Values of estimated Vickers hardness and transverse speed of sound were calculated for 7 crystals with the zinc-blende structure using AM05 in SIESTA and are tabulated here.

| crystal | estimated Vickers hardness (GPa) | transverse speed of sound (km/s) |
|---|---|---|
| InAs | 4.0 | 2.2 |
| AlP | 7.0 | 4.5 |
| InSb | 3.2 | 2.0 |
| InP | 4.9 | 2.6 |
| BP | 23.9 | 7.3 |
| GaP | 8.2 | 3.6 |
| InN | 7.4 | 2.7 |

As a rule, the transverse speed of sound rises as the estimated Vickers hardness rises, although individual crystals deviate. The tendency does not hold for GaP and AlP. Although GaP has a higher estimated Vickers hardness (8.2 GPa against 7.0 GPa), its transverse speed of sound is lower (3.6 km/s against 4.5 km/s).